# Results for crystals of four elements: Poisson's ratio, transverse speed of sound, mean nearest-neighbour distance and bulk modulus

The table lists the Poisson's ratio, transverse speed of sound, mean nearest-neighbour distance and bulk modulus of 11 crystals of four elements, which we calculate with PBEsol in the unnamed code.

| crystal | Poisson's ratio | transverse speed of sound (km/s) | mean nearest-neighbour distance (Å) | bulk modulus (GPa) |
|---|---|---|---|---|
| LiScNCl (R3m) | 0.27 | 3.619 | 2.2781 | 72 |
| Hg4TeSe2S (P3m1) | 0.38 | 1.299 | 2.6355 | 49 |
| HfTi2N2O (I4mm) | 0.28 | 3.924 | 2.0915 | 260 |
| BaSrLi2Bi2 (P-3m1) | 0.19 | 1.989 | 3.0737 | 31 |
| Rb4CdAsP (R3m) | 0.30 | 1.457 | 3.0089 | 15 |
| FeCoRuGe (F-43m) | 0.34 | 2.879 | 2.5105 | 228 |
| ScAlBi2O6 (P4/mmm) | 0.27 | 3.436 | 2.0556 | 182 |
| BaSrCu2Ge6 (Amm2) | 0.27 | 2.445 | 2.6374 | 71 |
| MgZn3Te2Se2 (P3m1) | 0.32 | 2.011 | 2.5274 | 51 |
| HfTi2NbN4 (P4/mmm) | 0.24 | 4.619 | 2.1390 | 296 |
| Cd3HgTe3S (R3m) | 0.35 | 1.505 | 2.6553 | 44 |

As a tendency, the table pairs a higher bulk modulus with a smaller mean nearest-neighbour distance. The tendency does not hold for HfTi2NbN4 and ScAlBi2O6. Although HfTi2NbN4 has the higher bulk modulus of the two, 296 GPa against 182 GPa, its mean nearest-neighbour distance of 2.1390 Å is larger than the 2.0556 Å of ScAlBi2O6. ScAlBi2O6 gives the smallest mean nearest-neighbour distance we find in this table, 2.0556 Å, while BaSrLi2Bi2 gives the largest mean nearest-neighbour distance, 3.0737 Å.